A table of mean nearest-neighbour distance and formation energy for crystals of space group R3m

For this table we took 12 crystals of space group R3m and ran PET-OMAD-S+D3(BJ) calculations in UPET to get their mean nearest-neighbour distance and formation energy. We did not compute the mean atomic mass. We just read it off the chemical formula.

```
crystal     mean nearest-neighbour distance (Å)  mean atomic mass (u)  formation energy (eV/atom)
BiSbTe3                                  3.0267                   143                       -0.17
BiSb3Te6                                 3.0130                   134                       -0.15
Bi2Te2S                                  2.9332                   141                       -0.29
SnPbSb2                                  2.8358                   142                        0.23
BiSbSe3                                  2.8324                   114                       -0.32
GaAlSb2                                  2.6200                    85                       -0.05
AlIn4Sb3P2                               2.6179                    91                       -0.01
Ga5As4P                                  2.3949                    68                       -0.28
Y2Sc2AlN5                                2.2407                    36                       -1.88
Y2Sc3Al2N7                               2.1972                    33                       -1.82
Ga6InN7                                  1.9431                    45                       -0.55
MgSiN2                                   1.7784                    20                       -1.05
```

When we lined up mean nearest-neighbour distance against mean atomic mass, the crystals with a larger mean nearest-neighbour distance mostly had a higher mean atomic mass too, though not in every case. Take BiSb3Te6 and SnPbSb2. BiSb3Te6 had a larger mean nearest-neighbour distance (3.0130 Å vs. 2.8358 Å) but a lower mean atomic mass (134 u vs. 142 u), which went against the trend. Looking down the mean nearest-neighbour distance column, BiSbTe3 came out on top with 3.0267 Å, while MgSiN2 was at the other end with 1.7784 Å.

Calculations like these did not tell us whether all of these crystals can be made, and some of them exist only on paper.